Calculations with rev-vdW-DF2 in VASP give the maximum atomic spin moment and ionisation energy listed below for 9 sheets that contain phosphorus.

```
crystal,form,max. spin moment of an atom (μB),ionisation energy (eV)
CrAgP2Se6,2 layers,2.853,5.430
FeCoP2S6,single layer,3.068,5.290
NiPO3,single layer,1.547,7.486
MnSnP2S6,single layer,4.212,5.685
CrPS4,2 layers,2.775,5.838
CoAs2PCl2,2 layers,1.498,5.187
MnGeP2Se6,single layer,4.174,5.230
MnNiP2S6,single layer,4.247,5.373
CrPSe4,single layer,2.814,5.381
```

The highest ionisation energy in the table belongs to NiPO3, at 7.486 eV, and the lowest to CoAs2PCl2, at 5.187 eV. In this set of crystals, the maximum atomic spin moment does not follow the ionisation energy in any recognizable way. For CrAgP2Se6 and MnNiP2S6, the ionisation energy is nearly equal (5.430 eV and 5.373 eV), while the maximum atomic spin moment differs markedly (2.853 μB and 4.247 μB).